# Results for crystals that contain gallium: density of states near the Fermi level and volume per atom

The density of states near the Fermi level and volume per atom of 14 crystals that contain gallium were computed with GPAW 26.7.0, using SCAN, and are shown in the following table. One column, the mean atomic mass, comes from the formula rather than from the calculations.

| crystal | mean atomic mass (u) | DOS within 0.2 eV of the Fermi level (states/eV per atom) | volume per atom (Å³) |
|---|---|---|---|
| Li2GaRh (F-43m) | 47 | 0.31 | 12.980 |
| GaRu (CsCl type) | 85 | 0.81 | 13.313 |
| GaP (P4/mmm) | 50 | 0.46 | 16.039 |
| GaSi (I-4m2) | 49 | 0.41 | 16.746 |
| AlGa (CsCl type) | 48 | 0.40 | 16.845 |
| ScGa2Mo (Pmm2) | 70 | 0.60 | 16.934 |
| LuGa3 (Cu3Au type) | 96 | 0.36 | 17.749 |
| YGa3 (Cu3Au type) | 75 | 0.38 | 18.920 |
| CaGa2 (cubic Laves) | 60 | 0.43 | 20.348 |
| SrLi2Ga2 (I4/mmm) | 48 | 0.29 | 21.967 |
| LiGaTe2 (R-3m) | 83 | 0.29 | 24.563 |
| Ga2SbAs (R3m) | 84 | 0.01 | 25.623 |
| Ga2BiAs (R3m) | 106 | 0.09 | 26.982 |
| GaBi (zinc blende) | 139 | 0.11 | 31.476 |

No crystal in the table exceeds the density of states near the Fermi level of GaRu, which is 0.81 states/eV per atom, and none falls below that of Ga2SbAs, which is 0.01 states/eV per atom. If one sorts the crystals by density of states near the Fermi level, the volume per atom mostly moves the other way: a higher density of states near the Fermi level tends to come with a smaller volume per atom. Compare ScGa2Mo with Li2GaRh. The density of states near the Fermi level of ScGa2Mo is higher (0.60 states/eV per atom against 0.31 states/eV per atom), while its volume per atom is larger (16.934 Å³ against 12.980 Å³), contrary to the tendency.